### Computed band gaps for crystals of space group P-3m1 that contain palladium

For 7 crystals of space group P-3m1 that contain palladium we calculated the band gaps with WC, using SIESTA. The results are collected in the table below. Prior to these calculations, all structures were relaxed with PBEsol. It should be borne in mind that the mean atomic mass is determined by the formula and not by the calculations. It is well established that WC tends to underestimate band gaps relative to measurement.

```
crystal    mean atomic mass (u)  band gap (eV)
Co6Pd                        66            0.0
CoCuPd                       76            0.0
In4Cu7Pd                     84            0.0
Na4PdPtC4                    44            0.5
K4PdPtC4                     51            1.2
Rb4PdPtC4                    69            1.4
Cs4PdPtC4                    88            1.5
```

The band gap grows with each step down the group in the series Na4PdPtC4 0.5 eV, K4PdPtC4 1.2 eV, Rb4PdPtC4 1.4 eV, Cs4PdPtC4 1.5 eV, in which all other elements are kept the same. Within this set, the mean atomic mass does not vary with the band gap in any systematic way. The mean band gap is 1.1 eV for the 4 crystals that contain platinum and 0.0 eV for those that do not.